### Calculated maximum shift of a host atom, defect formation energy and maximum gap near the Fermi level of gallium interstitials

The table below holds the maximum shift of a host atom, defect formation energy and maximum gap near the Fermi level of 7 gallium interstitials. All values were calculated with PBE in VASP 6.6.1.

| crystal | crystal structure | defect | max. shift of a host atom (Å) | defect formation energy (eV) | max. gap near the Fermi level (eV) |
|---|---|---|---|---|---|
| AlGa2InO6 | R3 | Ga interstitial, cell of 41 atoms | 1.4 | 6.1 | 1.75 |
| GaAlN2 | P3m1 | Ga interstitial, cell of 49 atoms | 1.9 | 8.6 | 1.17 |
| Ga3AlN4 | P3m1 | Ga interstitial, cell of 33 atoms | 0.6 | 9.1 | 1.01 |
| AlGaIn2O6 | P-6m2 | Ga interstitial, cell of 31 atoms | 1.1 | 4.4 | 0.93 |
| GaAlP2 | R3m | Ga interstitial, cell of 29 atoms | 0.3 | 3.5 | 0.79 |
| GaP | R-3m | Ga interstitial, cell of 29 atoms | 0.2 | 2.7 | 0.61 |
| GaIn5P6 | P3m1 | Ga interstitial, cell of 37 atoms | 0.1 | 2.2 | 0.28 |

Where the maximum gap near the Fermi level is larger, the maximum shift of a host atom is mostly larger too. The tendency does not hold for the Ga interstitial in AlGa2InO6 and the Ga interstitial in GaAlN2: the maximum gap near the Fermi level of the Ga interstitial in AlGa2InO6 is larger (1.75 eV against 1.17 eV), but its maximum shift of a host atom, 1.4 Å, is smaller than that of the Ga interstitial in GaAlN2, 1.9 Å. All defects are taken as neutral, with energies for atoms exchanged with the pure elements.